What follows is a set of 11 films that contain zinc, with the minimum direct gap, electron affinity and ionisation energy of each worked out by calculation with LDA in GPAW 26.7.0. Each structure had first been relaxed with r2SCAN, a separate method from that used for the calculations themselves.

| crystal | crystal structure | film | minimum direct gap (eV) | electron affinity (eV) | ionisation energy (eV) |
|---|---|---|---|---|---|
| Mg5ZnO6(010) | Cmmm | 19.0 Å | 3.6 | 2.2 | 4.65 |
| MgZnO2(11-20) | P-6m2 | 5.2 Å | 2.3 | 3.9 | 5.25 |
| Zn3TeSeS(100) | Imm2 | 4.0 Å | 2.0 | 3.4 | 5.47 |
| ZnCdTe2(11-20) | P3m1 | 8.8 Å | 1.6 | 4.0 | 5.60 |
| MgZn2Te3(11-20) | P3m1 | 8.7 Å | 1.9 | 3.7 | 5.61 |
| ZnHgSeS(11-20) | R3m | 8.1 Å | 1.1 | 4.8 | 5.90 |
| ZnSe(10-10) | wurtzite | 3.5 Å | 2.2 | 3.8 | 5.98 |
| ZnO(110) | zinc blende | 11.3 Å | 1.1 | 5.2 | 6.27 |
| CdZnS2(11-20) | P3m1 | 7.9 Å | 2.0 | 4.4 | 6.33 |
| MgZn2CdS4(010) | Cm | 9.8 Å | 2.3 | 4.2 | 6.41 |
| Zn2AgBO4(100) | I-42m | 11.8 Å | 0.6 | 6.1 | 6.74 |

As a loose trend, the electron affinity is larger in those crystals whose ionisation energy is higher. The trend is not without exceptions. The ionisation energy of MgZn2Te3(11-20) is higher than that of MgZnO2(11-20), 5.61 eV compared with 5.25 eV, but the electron affinity of MgZn2Te3(11-20) is smaller: 3.7 eV against 3.9 eV.

The 4 crystals that contain magnesium have a mean electron affinity of 3.5 eV, against 4.5 eV for the rest. No crystal in the table has an electron affinity above that of Zn2AgBO4(100), which comes to 6.1 eV, and none falls below that of Mg5ZnO6(010), at 2.2 eV.